This table collects 7 crystals that contain tantalum together with their Fermi velocities. The values come from calculations with PBE+SOC, run in GPAW 26.7.0. A different method, PBE, was used earlier to relax the crystal structures. The mean atomic mass in the table is not a result of the calculations. It follows directly from the chemical formula.

```
crystal          mean Fermi velocity (×10⁵ m/s)  mean atomic mass (u)
Ta2SiGe (Pmmm)                             7.39                115.65
HfTaC2 (R-3m)                              7.11                 95.87
TaMo (Cmmm)                                6.45                138.45
TaW (Cmmm)                                 6.07                182.39
TaB (rock salt)                            5.18                 95.88
TaNi2 (I4/mmm)                             3.84                 99.45
TiTa (Cmmm)                                3.31                114.41
```

Of all the crystals in the table, Ta2SiGe has the highest Fermi velocity, 7.39 ×10⁵ m/s, and TiTa has the lowest, 3.31 ×10⁵ m/s. Knowing the Fermi velocity of a crystal here does not tell you much about its mean atomic mass.